**Crystals of space group I-4m2 that contain silicon: density and mean nearest-neighbour distance**

The density and mean nearest-neighbour distance of 9 crystals of space group I-4m2 that contain silicon follow. They were calculated with the chgnet package, using CHGNet 0.3.0.

```
crystal     density (g/cm³)  mean nearest-neighbour distance (Å)
TaWMo2Si8              7.79                               2.6214
ZrHfSi2O8              5.63                               1.7246
ZrHfTiSiO8             5.55                               1.7928
InSi                   5.51                               2.8417
SiGe                   4.85                               2.5809
GaSi                   4.72                               2.6125
ZrSiO4                 4.32                               1.8509
TiSi                   3.89                               2.5271
Si2C3                  3.22                               1.8160
```

There is no clear link between the density and the mean nearest-neighbour distance in these data. Of all entries, TaWMo2Si8 has the highest density: 7.79 g/cm³. At the other end is Si2C3, with 3.22 g/cm³.